# Crystals with the rock-salt structure: density of states near the Fermi level, lattice parameter a and maximum zone-centre phonon frequency without LO shift

Calculations with HSE06 in the unnamed code gave density of states near the Fermi level, lattice parameter a and maximum zone-centre phonon frequency without LO shift for 10 crystals with the rock-salt structure, as tabulated below. The mean atomic mass is not a calculated result. It follows from the formula.

| crystal | DOS within 0.2 eV of the Fermi level (states/eV per atom) | a (Å) | mean atomic mass (u) | max. phonon at Γ, no LO shift (cm⁻¹) |
|---|---|---|---|---|
| ZrS | 0.535 | 5.191 | 61.64 | 254 |
| TaO | 0.507 | 4.445 | 98.47 | 239 |
| TaGe | 0.486 | 5.217 | 126.79 | 246 |
| ZrO | 0.389 | 4.545 | 53.61 | 412 |
| SnSb | 0.361 | 6.113 | 120.23 | 67 |
| HgS | 0.340 | 5.508 | 116.33 | 101 |
| ZrN | 0.283 | 4.562 | 52.62 | 506 |
| TaC | 0.258 | 4.449 | 96.48 | 570 |
| ZnSe | 0.153 | 5.332 | 72.18 | 34 |
| ZrC | 0.105 | 4.691 | 51.62 | 408 |

Lattice parameter a is largest for SnSb (6.113 Å) and smallest for TaO (4.445 Å). Lattice parameter a generally runs against maximum zone-centre phonon frequency without LO shift: crystals whose maximum zone-centre phonon frequency without LO shift is higher mostly have a smaller lattice parameter a. The tendency does not hold for ZrN and TaO. With maximum zone-centre phonon frequency without LO shift values of 506 cm⁻¹ and 239 cm⁻¹, the lattice parameter a of ZrN is larger: 4.562 Å against 4.445 Å.